Listed are 7 films that contain sulfur. For each, band gap and ionisation energy were calculated with PBEsol, using SIESTA. The calculations use structures previously relaxed with LDA.

\begin{tabular}{lrrrr}
\hline
crystal & crystal structure & film & band gap (eV) & ionisation energy (eV) \\
\hline
Pb2SeS(010) & C2/m & 8.4 Å & 1.09 & 4.5 \\
Ge5Te4S(010) & Cm & 6.1 Å & 0.45 & 4.7 \\
Au4S3O3(100) & C2 & 12.9 Å & 0.21 & 5.8 \\
MgZn2S3(010) & Cc & 17.2 Å & 2.90 & 5.9 \\
MgS(10-10) & P6\_3mc & 10.3 Å & 2.60 & 5.9 \\
ZrSnS4(110) & Imma & 10.2 Å & 1.13 & 6.0 \\
Zn3SeS2(100) & Imm2 & 3.8 Å & 3.30 & 6.0 \\
\hline
\end{tabular}

In most cases, the higher the ionisation energy, the larger the band gap. The tendency does not hold for Au4S3O3(100) compared with Pb2SeS(010). Although Au4S3O3(100) has the higher ionisation energy (5.8 eV, against 4.5 eV for Pb2SeS(010)), its band gap of 0.21 eV is smaller than the 1.09 eV of Pb2SeS(010).